# Crystals that contain oxygen: formation energy, effective electron mass and lattice thermal conductivity at 300 K

For 17 crystals that contain oxygen I calculated the formation energy, effective electron mass and lattice thermal conductivity at 300 K with r2SCAN, using VASP, and collected the results in the table below. The mean atomic mass column needs no calculation at all, since the formula fixes it.

| crystal | formation energy (eV/atom) | electron mass (mₑ) | lattice thermal conductivity at 300 K (W/(m K)) | mean atomic mass (u) |
|---|---|---|---|---|
| HfO2 (P4_2/nmc) | -3.879 | 0.86 | 4 | 70 |
| MgTiO3 (R3c) | -3.272 | 1.87 | 13 | 24 |
| Sr6HfO8 (Fm-3m) | -3.230 | 0.51 | 5 | 55 |
| Sr6ZrO8 (Fm-3m) | -3.203 | 0.53 | 5 | 50 |
| SiO2 (P3_221) | -3.058 | 0.50 | 7 | 20 |
| Si3SnO8 (C2/m) | -2.562 | 0.39 | 20 | 28 |
| Mg3Zn2O5 (R-3m) | -2.448 | 0.32 | 11 | 28 |
| Mg3ZnSn2O8 (R-3m) | -2.307 | 0.28 | 21 | 36 |
| CaIn2O4 (spinel) | -2.273 | 0.31 | 15 | 48 |
| CaAlPO (P6_3mc) | -2.152 | 0.35 | 13 | 29 |
| KAlC2O6 (R-3) | -2.129 | 1.27 | 6 | 19 |
| RbAlC2O6 (R-3) | -2.118 | 1.40 | 4 | 23 |
| MgCdO2 (Pmmn) | -2.077 | 0.25 | 7 | 42 |
| ZnAlNO (Pmc2_1) | -1.741 | 0.27 | 26 | 31 |
| In2CdO4 (spinel) | -1.720 | 0.20 | 17 | 58 |
| AgBO2 (I-42d) | -1.582 | 0.48 | 8 | 38 |
| Al2CO (P-4m2) | -1.471 | 0.28 | 54 | 20 |

On the whole, lattice thermal conductivity at 300 K and effective electron mass move in opposite directions here. Where the lattice thermal conductivity at 300 K is higher, the effective electron mass is usually smaller. Compare Si3SnO8 with MgCdO2. Although Si3SnO8 has the higher lattice thermal conductivity at 300 K, 20 W/(m K) against 7 W/(m K), its effective electron mass of 0.39 mₑ is larger than that of MgCdO2, 0.25 mₑ.